### Density of states near the Fermi level, mean nearest-neighbour distance and density of crystals that contain carbon

Let us work through a set of 8 crystals that contain carbon. Their density of states near the Fermi level, mean nearest-neighbour distance and density were calculated with GPAW 26.7.0 at the r2SCAN level and are listed below.

| crystal | structure | DOS within 0.2 eV of the Fermi level (states/eV per atom) | mean nearest-neighbour distance (Å) | density (g/cm³) |
|---|---|---|---|---|
| Ta2Nb4CN2 | C2 | 0.304 | 2.1634 | 10.5 |
| HfNbC2 | P4/mmm | 0.283 | 2.2733 | 10.4 |
| TiWC2 | Pmm2 | 0.709 | 2.1722 | 10.0 |
| ZrNb3C4 | Pmmm | 0.343 | 2.2470 | 7.5 |
| Ti2Nb4C3 | P-3m1 | 0.813 | 2.1705 | 6.8 |
| NbC | zinc blende | 0.433 | 2.0886 | 6.2 |
| Ge2C | Imm2 | 0.033 | 2.0663 | 5.8 |
| MoSiC2 | P6_3mc | 0.306 | 1.9317 | 5.3 |

The highest density in the table belongs to Ta2Nb4CN2 (10.5 g/cm³). The lowest belongs to MoSiC2 (5.3 g/cm³). There is a clear tendency here: where the mean nearest-neighbour distance is larger, the density is usually higher too.

A departure from this is found for ZrNb3C4 and Ta2Nb4CN2. Although the mean nearest-neighbour distance of ZrNb3C4 is larger (2.2470 Å versus 2.1634 Å), its density is lower (7.5 g/cm³ versus 10.5 g/cm³). TiWC2 and Ti2Nb4C3 have almost equal mean nearest-neighbour distance, 2.1722 Å and 2.1705 Å. Their density, however, is quite different, 10.0 g/cm³ for TiWC2 and 6.8 g/cm³ for Ti2Nb4C3.